The table lists formation energy, volume per atom and lattice parameter c for 7 crystals of space group R32 that contain platinum, calculated with MACE-MPA-0 in MACE.

```json
[
  {"crystal": "Pt6TeSe5", "formation energy (eV/atom)": -0.107, "volume per atom (Å³)": 20.07, "c (Å)": 16.5345},
  {"crystal": "PtMo2", "formation energy (eV/atom)": -0.150, "volume per atom (Å³)": 15.26, "c (Å)": 13.6327},
  {"crystal": "PtRh2", "formation energy (eV/atom)": 0.046, "volume per atom (Å³)": 14.64, "c (Å)": 13.6323},
  {"crystal": "PtRu2", "formation energy (eV/atom)": 0.061, "volume per atom (Å³)": 14.27, "c (Å)": 13.1719},
  {"crystal": "Fe2Pt", "formation energy (eV/atom)": -0.081, "volume per atom (Å³)": 13.58, "c (Å)": 12.9570},
  {"crystal": "Cu2Pt", "formation energy (eV/atom)": -0.112, "volume per atom (Å³)": 13.40, "c (Å)": 12.9103},
  {"crystal": "PtRh5B6", "formation energy (eV/atom)": -0.366, "volume per atom (Å³)": 10.31, "c (Å)": 12.2782}
]
```

The order by volume per atom matches the order by lattice parameter c entry for entry.